We report the lattice parameter a and density of 13 crystals of space group R3m that contain antimony. The values were obtained from rSCAN calculations in VASP 6.6.1. The calculations do not provide the mean atomic mass. It is obtained from the formula of each crystal.

| crystal | mean atomic mass (u) | a (Å) | density (g/cm³) |
|---|---|---|---|
| BiSb | 165.37 | 4.4581 | 8.00 |
| GaHgSbTe | 129.92 | 4.4595 | 6.73 |
| GaHgSbSe | 117.76 | 4.3511 | 6.69 |
| B2SbAs | 54.58 | 3.5582 | 5.69 |
| Ga2SbAs | 84.03 | 4.1820 | 5.40 |
| Ga3In2Sb4P | 95.68 | 4.3685 | 5.36 |
| AlInSbN | 69.39 | 3.9137 | 5.33 |
| Al2GaInSb4 | 90.69 | 4.4297 | 4.89 |
| AlGaSbAs | 73.35 | 4.1950 | 4.66 |
| Al3In2Sb4P | 82.86 | 4.3765 | 4.63 |
| Al3InSb4 | 85.35 | 4.4356 | 4.59 |
| AlBSbAs | 58.62 | 3.8689 | 4.58 |
| Al3GaSb2As2 | 68.00 | 4.1954 | 4.32 |

Across the table, the lattice parameter a spans from 3.5582 Å for B2SbAs up to 4.4595 Å for GaHgSbTe. Crystals with a higher mean atomic mass tend to have a larger lattice parameter a as well. A departure from this pattern appears for GaHgSbSe and Al3InSb4. The mean atomic mass is higher for GaHgSbSe (117.76 u) than for Al3InSb4 (85.35 u), yet the lattice parameter a is smaller for GaHgSbSe (4.3511 Å) than for Al3InSb4 (4.4356 Å). For the 5 crystals that contain arsenic, the mean lattice parameter a is 3.9999 Å. The remaining crystals average 4.3491 Å.